### Table of maximum zone-centre phonon frequency without LO shift, lattice parameter a and elastic constant C13: crystals of space group I422

The table lists the maximum zone-centre phonon frequency without LO shift, lattice parameter a and elastic constant C13 of 7 crystals of space group I422, calculated with SevenNet-0 in SevenNet.

```
crystal     max. phonon at Γ, no LO shift (cm⁻¹)   a (Å)  C13 (GPa)
MnAl4Cu                                   313.86  5.8043      66.12
Al4CuIr                                   304.29  5.9521      90.02
MnRuSn4                                   168.81  6.5349      61.15
In4NiAg                                   146.12  6.7579      50.45
CoHgPb4                                   154.20  7.5308      45.93
SrCaCo8Sn4                                225.89  7.8283      61.80
SrCaPd8Sn4                                187.18  8.2114      95.23
```

Where the maximum zone-centre phonon frequency without LO shift is higher, the elastic constant C13 is usually higher too. The tendency fails for MnAl4Cu and SrCaPd8Sn4. Although MnAl4Cu has the higher maximum zone-centre phonon frequency without LO shift, 313.86 cm⁻¹ against 187.18 cm⁻¹, its elastic constant C13 of 66.12 GPa is lower than the 95.23 GPa of SrCaPd8Sn4. The elastic constant C13 ranges from 45.93 GPa for CoHgPb4 to 95.23 GPa for SrCaPd8Sn4.